### Crystals that contain tin: bulk modulus and density

Below are 9 crystals that contain tin. The columns give their bulk modulus and density. These values come from PBEsol calculations in the unnamed code.

\begin{tabular}{lrrr}
\hline
crystal & structure & bulk modulus (GPa) & density (g/cm³) \\
\hline
Rb2SnBr6 & Fm-3m & 13 & 4.2 \\
CsSnI3 & cubic perovskite & 18 & 4.6 \\
ZnSnP2 & I-42d & 73 & 4.6 \\
SnSe & Cmcm & 41 & 6.4 \\
ZrSnTe & P4/nmm & 93 & 7.9 \\
Nb2SnC & P6\_3/mmc & 177 & 8.4 \\
Cu3Sn & Fm-3m & 130 & 9.3 \\
Ni3Sn & Pmmn & 191 & 9.9 \\
Hf2SnC & P6\_3/mmc & 149 & 11.9 \\
\hline
\end{tabular}

The bulk modulus mostly grows with the density. A few crystals may break this pattern. SnSe and ZnSnP2 go against this tendency. SnSe has the higher density, 6.4 g/cm³ against 4.6 g/cm³. Yet its bulk modulus is lower, 41 GPa against 73 GPa. Ni3Sn has the highest bulk modulus in the table, at 191 GPa. Rb2SnBr6 has the lowest, at 13 GPa.